Lattice parameter a, formation energy and lattice parameter b in a set of crystals of space group P2_1/m that contain oxygen

For 6 crystals of space group P2_1/m that contain oxygen, the lattice parameter a, formation energy and lattice parameter b were calculated with LDA, using VASP, and are listed in the table. The mean atomic mass in the table follows from the chemical formula alone.

| crystal | a (Å) | formation energy (eV/atom) | mean atomic mass (u) | b (Å) |
|---|---|---|---|---|
| HfGeO4 | 5.693 | −2.9200 | 53 | 3.569 |
| HfSnO4 | 5.842 | −2.9550 | 60 | 3.422 |
| Mg2ZnO3 | 5.114 | −2.6331 | 27 | 2.963 |
| AgBiO2 | 6.438 | −1.0217 | 87 | 3.523 |
| YBiCl2O2 | 7.056 | −2.5304 | 67 | 3.781 |
| LaYO3 | 5.777 | −3.8744 | 55 | 3.735 |

The lattice parameter a ranges from 5.114 Å for Mg2ZnO3 to 7.056 Å for YBiCl2O2. On the whole, the mean atomic mass and the lattice parameter a rise together: a higher mean atomic mass mostly goes with a larger lattice parameter a. The trend does not hold for AgBiO2 and YBiCl2O2. Although AgBiO2 has a higher mean atomic mass (87 u versus 67 u), its lattice parameter a is smaller, at 6.438 Å compared with 7.056 Å.